I calculated the density of states near the Fermi level, mean nearest-neighbour distance, work function and surface energy of 13 films with (11-20) faces with PBE in the unnamed plane-wave code, and the table below lists the results.

```
crystal          crystal structure    film  DOS within 0.2 eV of the Fermi level (states/eV per atom)  mean nearest-neighbour distance (Å)  work function (eV)  surface energy (J/m²)
In2CN(11-20)                  R-3m  10.0 Å                                                       0.58                               2.3149                 4.6                    1.2
MoP(11-20)                 WC type  14.6 Å                                                       0.71                               2.4356                 4.6                    2.4
Hf3NbC4(11-20)                R-3m   8.1 Å                                                       0.32                               2.2055                 3.6                    3.4
ZrNbN2(11-20)                P-6m2   9.2 Å                                                       0.56                               2.1489                 3.8                    2.3
La3ScGe3(11-20)              P-6m2   4.7 Å                                                       0.76                               2.8514                 2.9                    0.9
NbMo2CN2(11-20)               P3m1   5.8 Å                                                       0.62                               2.0742                 4.2                    2.6
Si3SnC2(11-20)                P3m1   7.0 Å                                                       0.18                               1.9567                 4.3                    0.6
Cu3AgPt(11-20)                 R3m   4.1 Å                                                       0.65                               2.5296                 4.6                    1.5
HfAl(11-20)                WC type   9.2 Å                                                       0.74                               2.8522                 3.2                    1.4
Ni2Pd(11-20)                 P-3m1   6.6 Å                                                       1.78                               2.4416                 4.6                    1.8
NiPtSi(11-20)                 P3m1   5.8 Å                                                       0.66                               2.3157                 4.9                    1.7
CoNiPt(11-20)                 P3m1   5.3 Å                                                       1.27                               2.4158                 4.8                    2.0
WMoN2(11-20)                  P3m1   8.8 Å                                                       0.57                               1.9930                 4.2                    1.2
```

I get the lowest density of states near the Fermi level for Si3SnC2(11-20) (0.18 states/eV per atom) and the highest density of states near the Fermi level for Ni2Pd(11-20) (1.78 states/eV per atom). The density of states near the Fermi level and the mean nearest-neighbour distance tend to rise together in this table, although a few rows break the pattern. I note Ni2Pd(11-20) as an exception. Against HfAl(11-20), it has the higher density of states near the Fermi level (1.78 states/eV per atom against 0.74 states/eV per atom), while its mean nearest-neighbour distance is smaller (2.4416 Å against 2.8522 Å).